This table holds bulk modulus, transverse speed of sound and mean nearest-neighbour distance for 9 crystals of space group P2_1. The values come from PET-OMat-S calculations run in UPET 0.3.1.

```
crystal     bulk modulus (GPa)  transverse speed of sound (km/s)  mean nearest-neighbour distance (Å)
CsBiP2Se6                   10                              0.93                                 2.42
SiSn                        40                              2.25                                 2.57
Pd4Ge2SnPb                 102                              1.82                                 2.61
RuMoGe2                    174                              2.87                                 2.48
Ru2SiGe                    179                              2.95                                 2.42
CrMoSi2                    185                              3.90                                 2.39
PdRuSi2                    196                              3.03                                 2.47
CoRuSi2                    203                              3.57                                 2.33
HfNbO4                     204                              3.29                                 2.08
```

Crystals with a higher transverse speed of sound mostly have a smaller mean nearest-neighbour distance. Compare RuMoGe2 with CsBiP2Se6. With 2.87 km/s, RuMoGe2 has a higher transverse speed of sound than CsBiP2Se6 (0.93 km/s), and still its mean nearest-neighbour distance of 2.48 Å is larger than that of CsBiP2Se6, which is 2.42 Å. No crystal here exceeds the mean nearest-neighbour distance of Pd4Ge2SnPb, which is 2.61 Å, and none falls below that of HfNbO4, which is 2.08 Å.